For 12 crystals of space group Pm, the volume per atom and formation energy were calculated with PBEsol, using SIESTA. The values are given in the table below.

| crystal | volume per atom (Å³) | formation energy (eV/atom) |
|---|---|---|
| Al3InN4 | 11.729 | -1.228 |
| MnCo2Pd5 | 13.545 | -0.001 |
| CoNiPd2Si2Ge2 | 13.863 | -0.420 |
| TaNi2PtSi4 | 13.960 | -0.404 |
| Al2Cu3Ag3 | 14.230 | -0.081 |
| Pt2Ru2Si3Ge | 14.420 | -0.598 |
| ZrTi3Si4 | 15.341 | -0.883 |
| TiTaSiGe | 15.424 | -0.520 |
| LiAg5Pb2 | 19.299 | -0.041 |
| AlGa2In5P8 | 23.727 | -0.267 |
| Zn3CdSe4 | 24.307 | -0.571 |
| Hg4Se3S | 27.509 | -0.304 |

The lowest formation energy is obtained for Al3InN4, with -1.228 eV/atom, and the highest for MnCo2Pd5, with -0.001 eV/atom. In this set of crystals, the volume per atom shows no clear dependence on the formation energy.